### Crystals that contain cadmium: calculated formation energy, volume per atom and density

Calculated with rev-vdW-DF2 in VASP, the formation energy, volume per atom and density of 17 crystals that contain cadmium are collected in the table below. Not all of these crystals are known to be makeable. Calculations of this kind do not settle the question, and some exist only on paper.

```
crystal             formation energy (eV/atom)  volume per atom (Å³)  density (g/cm³)
CdPbO2 (P4/nmm)                        -1.0697                 17.31              8.4
CdCuPb2O4 (P4mm)                       -0.9725                 16.22              8.4
CdWMoO6 (P-42_1m)                      -1.9201                 12.44              7.2
ZnCdO2 (P4/mmm)                        -1.0772                 12.28              7.1
CdPbTe2 (Pmn2_1)                       -0.2340                 34.04              7.0
CdCuO2 (P4/nmm)                        -0.6252                 12.92              6.7
ZnCd2Se3 (I4/mmm)                      -0.4408                 21.93              6.7
Cd8Te2Se3S3 (P4mm)                     -0.4514                 23.68              6.5
CdGe2SnTe5 (P3m1)                      -0.1341                 28.71              6.5
CdSnTeSe (Pm)                          -0.3691                 27.96              6.5
CdSe (wurtzite)                        -0.5596                 29.14              5.5
CaCdTeO (Cmcm)                         -1.2241                 22.68              5.4
ZnCdPBr (R3m)                          -0.3814                 22.50              5.3
CdSiSb2 (R3m)                           0.2168                 31.53              5.1
CdSnSe2 (P-6m2)                        -0.2498                 33.36              4.8
CdSnS2 (R3m)                           -0.4146                 27.86              4.4
CdCl2 (CdI2 type)                      -1.2274                 24.93              4.1
```

Volume per atom ranges from 12.28 Å³ for ZnCdO2 up to 34.04 Å³ for CdPbTe2. Crystals with a higher formation energy mostly have a larger volume per atom as well, though not in every case. Against the tendency, CdCuO2 shows a higher formation energy than CdCl2 (-0.6252 eV/atom vs. -1.2274 eV/atom), while its volume per atom is smaller (12.92 Å³ vs. 24.93 Å³). Mean volume per atom: 15.64 Å³ for the 6 crystals that contain oxygen, 27.79 Å³ for all others.